Crystals that contain platinum and their formation energy, volume per atom and density

This table presents the formation energy, volume per atom and density of 8 crystals that contain platinum. The values were computed with PBEsol using VASP 6.6.1. The mean atomic mass given in the table is derived from the composition rather than from the calculations.

| crystal | formation energy (eV/atom) | volume per atom (Å³) | density (g/cm³) | mean atomic mass (u) |
|---|---|---|---|---|
| Mn3Ni7PdPt (Pmmm) | −0.0981 | 11.666 | 10.4 | 73.10 |
| La4Pt3O10 (I4/mmm) | −1.9879 | 13.622 | 9.3 | 76.52 |
| Pt2MoSi3 (Pmc2_1) | −0.7045 | 14.538 | 10.9 | 95.06 |
| Zn4Cu2AuPt (Pmmm) | −0.2348 | 13.577 | 11.9 | 97.58 |
| Co2Pt3Ru2Si2Ge2 (P3m1) | −0.2369 | 14.368 | 11.6 | 100.61 |
| BaPtAs (P2_13) | −0.9827 | 25.268 | 8.9 | 135.78 |
| InPtSn (P4/mmm) | −0.4967 | 21.961 | 10.8 | 142.87 |
| Ba2SrPt3Sb3 (R32) | −0.9235 | 28.006 | 8.6 | 145.87 |

Of all the entries, Ba2SrPt3Sb3 shows the largest volume per atom (28.006 Å³) and Mn3Ni7PdPt the smallest (11.666 Å³). As a rule, those crystals whose volume per atom is larger also have a mean atomic mass that is higher. Not every pair follows the trend. La4Pt3O10, whose volume per atom is larger than that of Zn4Cu2AuPt (13.622 Å³ versus 13.577 Å³), has a mean atomic mass of 76.52 u, which is lower than the 97.58 u found for Zn4Cu2AuPt.